Calculations with MACE-MPA-0 in MACE gave the longitudinal speed of sound, elastic constant C44, Poisson's ratio and density listed here. The table holds 12 crystals that contain potassium.

| crystal | longitudinal speed of sound (km/s) | C44 (GPa) | Poisson's ratio | density (g/cm³) |
|---|---|---|---|---|
| K2TaI6 (Fm-3m) | 2.1 | 7.16 | 0.2796 | 4.5 |
| KBi2 (cubic Laves) | 2.3 | 8.72 | 0.3551 | 6.9 |
| RbKSn2O3 (R-3m) | 3.3 | 9.77 | 0.1953 | 4.0 |
| KAg2PS4 (I-42m) | 3.7 | 12.61 | 0.3429 | 3.7 |
| K2BaS2 (P-3m1) | 3.8 | 13.97 | 0.2835 | 2.8 |
| KLaHf2Se6 (P4/mmm) | 3.9 | 15.16 | 0.3206 | 6.0 |
| KMnF3 (cubic perovskite) | 5.5 | 26.90 | 0.2806 | 3.2 |
| KHf2AlO6 (Fm-3m) | 6.2 | 43.32 | 0.2997 | 6.1 |
| KLaZr2O6 (Fm-3m) | 7.3 | 65.94 | 0.2798 | 5.2 |
| KVO2 (P4/mmm) | 7.3 | 68.01 | 0.2393 | 3.9 |
| KLaHf2O6 (Fm-3m) | 6.2 | 75.35 | 0.2656 | 7.5 |
| KLaTi2O6 (Fm-3m) | 8.0 | 102.59 | 0.2568 | 5.1 |

The longitudinal speed of sound ranges from 2.1 km/s for K2TaI6 to 8.0 km/s for KLaTi2O6. Longitudinal speed of sound and elastic constant C44 tend to go together. Where the longitudinal speed of sound is higher, the elastic constant C44 is usually higher too.

KLaZr2O6 and KLaHf2O6 are one exception. The longitudinal speed of sound of KLaZr2O6 is higher (7.3 km/s against 6.2 km/s). But its elastic constant C44 is lower (65.94 GPa against 75.35 GPa). 6 crystals here contain oxygen. Their mean longitudinal speed of sound is 6.4 km/s. For the others, it is 3.5 km/s.